### Minimum direct gaps for a set of crystals of space group Immm

For this exercise we took 11 crystals of space group Immm and calculated their minimum direct gaps with HSE06, using the unnamed plane-wave code. The results are in the table. All structures had been relaxed with r2SCAN before we ran the calculations described here. The mean atomic mass depended only on the formula, so it was not part of the calculated results.

| crystal | mean atomic mass (u) | minimum direct gap (eV) |
|---|---|---|
| Zr4HfS10 | 57.6 | 0.529 |
| CdPb2TeSe2 | 135.4 | 1.419 |
| SrCd2O3 | 60.1 | 2.035 |
| Sc2Se3 | 65.4 | 2.172 |
| Y2Se3 | 82.9 | 2.678 |
| Sc2InN3 | 41.1 | 2.885 |
| Ge3SnO8 | 38.7 | 3.278 |
| HfGe3O8 | 43.7 | 3.560 |
| SrZn2O3 | 44.4 | 3.652 |
| SrMg2O3 | 30.7 | 4.983 |
| Zr4HfO10 | 46.9 | 5.136 |

Next we compared the minimum direct gap with the mean atomic mass. Crystals with a larger minimum direct gap mostly had a lower mean atomic mass, though not in every case. The trend did not hold for every pair. Zr4HfO10 had the larger minimum direct gap (5.136 eV against 3.278 eV), yet its mean atomic mass (46.9 u) was higher than that of Ge3SnO8 (38.7 u). Y2Se3 was also an exception: its minimum direct gap was larger than that of Zr4HfS10 (2.678 eV against 0.529 eV), yet its mean atomic mass was higher (82.9 u against 57.6 u).